# Crystals that contain magnesium: band gap, density and mean nearest-neighbour distance

For 13 crystals that contain magnesium, we collect here the band gap, density and mean nearest-neighbour distance as obtained from revPBE calculations carried out in SIESTA 5.4.2. The mean atomic mass is not a result of the calculations but follows directly from the chemical formula.

| crystal | structure | band gap (eV) | density (g/cm³) | mean atomic mass (u) | mean nearest-neighbour distance (Å) |
|---|---|---|---|---|---|
| MgPd3 | Cu3Au type | 0.00 | 8.899 | 85.89 | 2.83 |
| LaMgAlAu | F-43m | 0.00 | 6.786 | 96.79 | 3.13 |
| Mg2ZnCd3O6 | C2/m | 0.66 | 6.305 | 45.60 | 2.24 |
| Mg2CdPb | F-43m | 0.00 | 5.898 | 92.05 | 3.23 |
| CaMg4Ta | P-6m2 | 0.00 | 3.534 | 53.04 | 2.94 |
| MgSiO3 | C2/m | 4.05 | 3.452 | 20.08 | 1.80 |
| CaMg4Hf | P-6m2 | 0.00 | 3.451 | 52.63 | 3.04 |
| MgB2C2 | P-3m1 | 1.98 | 3.044 | 13.99 | 1.80 |
| Ca3MgF8 | Pm-3m | 6.44 | 3.007 | 24.71 | 2.32 |
| MgZnS2 | P3m1 | 2.50 | 2.804 | 38.45 | 2.43 |
| CaMg4Zr | P-6m2 | 0.00 | 2.467 | 38.09 | 3.05 |
| Mg6TeS5 | P3m1 | 1.42 | 2.329 | 36.14 | 2.52 |
| CaMg4Sc | P-6m2 | 0.00 | 1.914 | 30.38 | 3.15 |

Crystals with a larger band gap tend to have a smaller mean nearest-neighbour distance. Among the departures from this tendency is Ca3MgF8. Its band gap of 6.44 eV exceeds the 1.98 eV of MgB2C2, whereas its mean nearest-neighbour distance (2.32 Å) is larger than the 1.80 Å found for MgB2C2.